Calculated surface energy, mean nearest-neighbour distance and density of states near the Fermi level of films with (110) faces

Below, the surface energy, mean nearest-neighbour distance and density of states near the Fermi level are listed for 17 films with (110) faces. These values were obtained from calculations with PBEsol in VASP 6.6.1.

| crystal | crystal structure | film | surface energy (J/m²) | mean nearest-neighbour distance (Å) | DOS within 0.2 eV of the Fermi level (states/eV per atom) |
|---|---|---|---|---|---|
| YSb(110) | rock salt | 10.8 Å | 1.2 | 3.0152 | 0.3 |
| Ag5Au4(110) | I4/mmm | 12.2 Å | 1.1 | 2.8463 | 0.3 |
| Au(110) | bcc | 11.5 Å | 1.0 | 2.8060 | 0.3 |
| TiAg2Au(110) | P4/mmm | 7.1 Å | 1.2 | 2.7702 | 0.9 |
| YCdPt(110) | I4mm | 5.2 Å | 1.0 | 2.7701 | 0.8 |
| Ta(110) | bcc | 4.6 Å | 2.6 | 2.6875 | 1.5 |
| AlPt(110) | CsCl type | 6.5 Å | 1.2 | 2.5962 | 0.4 |
| FeRh(110) | CsCl type | 6.3 Å | 2.2 | 2.5290 | 0.9 |
| LaO(110) | rock salt | 9.0 Å | 1.5 | 2.4559 | 0.7 |
| Co2CuPt(110) | Pmmm | 4.2 Å | 2.0 | 2.4505 | 1.1 |
| NiPdSiGe(110) | Pmm2 | 4.6 Å | 1.0 | 2.4084 | 0.3 |
| Fe2Ni3Pt(110) | P4/mmm | 3.6 Å | 2.5 | 2.4021 | 1.1 |
| Co2Ag(110) | I4/mmm | 9.4 Å | 1.9 | 2.4011 | 0.9 |
| NiPdSi2(110) | Pmm2 | 11.4 Å | 1.0 | 2.3507 | 0.2 |
| CoNiSe4(110) | P2/m | 11.6 Å | 0.5 | 2.3393 | 0.7 |
| Ti4CN3(110) | P4/mmm | 4.2 Å | 1.7 | 2.0438 | 0.5 |
| W6C5(110) | C2/m | 8.7 Å | 2.4 | 2.0236 | 0.4 |

When the crystals are compared by mean nearest-neighbour distance and by surface energy, no clear connection between the two is found. Of all crystals listed, YSb(110) has the largest mean nearest-neighbour distance, at 3.0152 Å, and W6C5(110) the smallest, at 2.0236 Å.